## Table of effective hole mass and band gap for crystals that contain tellurium

This entry gives the calculated effective hole mass and band gap for 12 crystals that contain tellurium, obtained with PBE in VASP 6.6.1.

| crystal | structure | hole mass (mₑ) | band gap (eV) |
|---|---|---|---|
| ZnBeCd3Te4Se | C222 | 0.20 | 0.87 |
| Zn3CdTe3S | Pm | 0.22 | 0.71 |
| Cd5Te3Se2 | Cm | 0.12 | 0.39 |
| GaInTeS | C2 | 0.42 | 0.66 |
| Cd3Pb3Te4Se2 | P3m1 | 0.38 | 0.60 |
| Mg4TeSe2S | I-42m | 0.62 | 2.38 |
| MgMnTe2 | Pmn2_1 | 0.34 | 0.59 |
| Ge3Te2S | P-3m1 | 0.03 | 0.32 |
| Mg6TeSe2S3 | P3m1 | 0.49 | 1.37 |
| Mg4Te3Se | P3m1 | 0.51 | 1.95 |
| Ga2TeSe | P4/mbm | 0.42 | 0.33 |
| Cs4TeSe5 | Cm | 2.27 | 0.77 |

The band gap and the effective hole mass mostly rise together: a larger band gap usually comes with a larger effective hole mass. Compared with Ga2TeSe, ZnBeCd3Te4Se has a larger band gap (0.87 eV against 0.33 eV) and still an effective hole mass that is smaller (0.20 mₑ against 0.42 mₑ).